Calculated mean nearest-neighbour distance and density of crystals that contain tin

For this exercise I calculated the mean nearest-neighbour distance and density of 8 crystals that contain tin with rigid-ion Morse, running LAMMPS 22 Jul 2025, and collected the results in the table below. Unlike the other columns, the mean atomic mass needs no calculation beyond the formula.

| crystal | mean atomic mass (u) | mean nearest-neighbour distance (Å) | density (g/cm³) |
|---|---|---|---|
| Si2GeSnO8 (P-4m2) | 31.29 | 1.643 | 2.521 |
| SnSiO4 (F222) | 35.13 | 1.706 | 3.204 |
| SnSiO4 (I4_1/a) | 35.13 | 1.708 | 5.749 |
| SnSiO4 (P312) | 35.13 | 1.747 | 2.882 |
| Zr2TiSnO8 (I-4m2) | 39.75 | 1.871 | 5.117 |
| GeSnO4 (P2/c) | 42.56 | 1.893 | 6.715 |
| ZrSnO4 (C2/m) | 45.66 | 2.001 | 5.219 |
| SnO2 (Pbca) | 50.24 | 2.022 | 6.710 |

No crystal in the table has a mean nearest-neighbour distance above that of SnO2 (2.022 Å) or below that of Si2GeSnO8 (1.643 Å). As a rule, where the mean nearest-neighbour distance is larger, the mean atomic mass is higher too.